Formation energy and minimum direct gap in a set of crystals of four elements

The table below lists formation energy and minimum direct gap for 8 crystals of four elements, calculated with PBE in VASP. The mean atomic mass is fixed by the formula and is not an output of the calculations.

```
crystal,formation energy (eV/atom),minimum direct gap (eV),mean atomic mass (u)
SrAl2SnO6 (P-3m1),-2.35,1.14,35.6
ZnCdCo4O8 (F-43m),-1.13,0.67,38.7
SiGePbO6 (P2),-1.59,1.58,44.9
GaIn2BP4 (Pm),-0.06,0.21,54.3
MgCdPb2O4 (Pm),-1.40,2.11,76.9
Cs4RbBr2Cl3 (P4/mmm),-1.89,4.40,88.3
Pb2ClOF (Cmme),-1.60,2.75,97.0
Bi4AsTe4I (C2/m),-0.17,0.15,154.8
```

In most pairs of crystals, the one with the larger minimum direct gap has the lower formation energy. For MgCdPb2O4 and SrAl2SnO6 the order is different: MgCdPb2O4 has the larger minimum direct gap (2.11 eV versus 1.14 eV), while its formation energy (−1.40 eV/atom) is higher than that of SrAl2SnO6 (−2.35 eV/atom). Of all entries, Cs4RbBr2Cl3 shows the largest minimum direct gap (4.40 eV) and Bi4AsTe4I the smallest (0.15 eV).